### Density, mean nearest-neighbour distance and band gap for a set of crystals of space group Cm

This table collects calculated density, mean nearest-neighbour distance and band gap for 6 crystals of space group Cm. The calculations were carried out in VASP with rev-vdW-DF2. The mean atomic mass was not calculated but simply worked out from each formula.

```
crystal     mean atomic mass (u)  density (g/cm³)  mean nearest-neighbour distance (Å)  band gap (eV)
W4Se5S3                      102             8.63                                2.469           0.92
W3TeSe2S3                    104             8.57                                2.485           0.73
Cd3HgS4                       83             5.37                                2.553           0.52
Bi4TeSe3S2                   126             7.26                                2.910           0.16
InGeSbTe4                    117             6.29                                2.943           0.00
HfCu2SnO4                     61             7.44                                2.102           0.00
```

Looking at the mean nearest-neighbour distance, the two ends of the range are InGeSbTe4 at 2.943 Å and HfCu2SnO4 at 2.102 Å. On the whole, crystals with a larger mean nearest-neighbour distance also have a higher mean atomic mass, although the pattern is not perfect. One exception concerns Cd3HgS4 and W4Se5S3. The mean nearest-neighbour distance is larger for Cd3HgS4 (2.553 Å) than for W4Se5S3 (2.469 Å), while the mean atomic mass of Cd3HgS4, at 83 u, is lower than that of W4Se5S3, at 102 u.